# Young's modulus, minimum optical phonon frequency and bulk modulus for crystals of space group C2/m

The data set covers 10 crystals of space group C2/m. For each crystal it gives Young's modulus, minimum optical phonon frequency and bulk modulus, calculated with SevenNet-l3i5 using SevenNet 0.13.0.

```
crystal    Young's modulus (GPa)  min. optical phonon at Γ (cm⁻¹)  bulk modulus (GPa)
LiFeS2O8                    54.5                          -100.96               29.88
Mg3HgF8                     88.5                            67.64               78.84
TiNb3Se8                    96.9                           -31.55               64.97
Zr6As5C                    117.1                            57.53              108.43
Ca2TiTeO6                  163.9                          -331.03              147.03
Cr2Mo2C3                   171.6                           102.05              132.62
CoPd2Rh                    179.5                            95.58              196.47
Mg3Zn2O5                   209.8                           129.54              156.44
Mn4FeNiB4                  212.9                           116.79              189.75
VWSi4                      237.1                           164.59              206.29
```

The Young's moduli mostly follow the minimum optical phonon frequencies. A crystal with a higher minimum optical phonon frequency usually has a higher Young's modulus. Compare Mg3HgF8 with Ca2TiTeO6. The minimum optical phonon frequency of Mg3HgF8, 67.64 cm⁻¹, is higher than the -331.03 cm⁻¹ of Ca2TiTeO6. The Young's modulus of Mg3HgF8, 88.5 GPa, is lower than the 163.9 GPa of Ca2TiTeO6. This goes against the tendency.

In the phonon table, imaginary frequencies are listed with a minus sign. Any entry of this kind means the structure is not stable in this form.